Here are 9 crystals that contain niobium. The columns show effective electron mass and refractive index. These are calculated values. The method is PBEsol, and the program is VASP.

| crystal | structure | electron mass (mₑ) | long-wavelength refractive index |
|---|---|---|---|
| Rb3NbO8 | I-42m | 1.989 | 1.7 |
| Li3NbO8 | I-42m | 0.888 | 1.8 |
| Lu2TaNbSi4O16 | P-4m2 | 1.844 | 2.1 |
| LiNbAg2S4 | P-42m | 1.250 | 2.1 |
| BaNaHfNbO6 | F-43m | 0.487 | 2.3 |
| Nb2O5 | Pmmn | 0.586 | 2.3 |
| KBaNbPbO6 | F-43m | 0.283 | 2.4 |
| NbCu3SeS3 | R3m | 1.162 | 2.6 |
| YNbPb2O6 | Fm-3m | 0.273 | 2.7 |

Among these crystals, Rb3NbO8 has the largest effective electron mass. YNbPb2O6 has the smallest one. A higher refractive index mostly goes with a smaller effective electron mass. The link is not strict. An exception is NbCu3SeS3 compared with BaNaHfNbO6. Its refractive index is higher: 2.6 versus 2.3. Its effective electron mass is larger: 1.162 mₑ versus 0.487 mₑ.